## Results for films with (001) faces: surface energy and mean nearest-neighbour distance

This table holds surface energy and mean nearest-neighbour distance of 8 films with (001) faces, all worked out by calculation in MACE with MACE-MPA-0.

```
crystal,crystal structure,film,surface energy (J/m²),mean nearest-neighbour distance (Å)
PtSn4(001),Ccce,9.8 Å,0.532,2.72
Ta2NbSi6(001),C222,13.2 Å,1.945,2.60
Ni3Sn4(001),C2/m,15.0 Å,0.842,2.59
Ir(001),fcc,3.8 Å,2.703,2.58
MnAlGe(001),P4/nmm,17.5 Å,1.356,2.54
Co(001),fcc,3.5 Å,2.619,2.40
NiGe(001),Pnma,5.7 Å,1.206,2.37
TiN(001),rock salt,8.3 Å,1.222,2.05
```

At the top of the range in surface energy stands Ir(001), with 2.703 J/m². At the bottom stands PtSn4(001), with 0.532 J/m². No clear pattern links the mean nearest-neighbour distance to the surface energy among these crystals.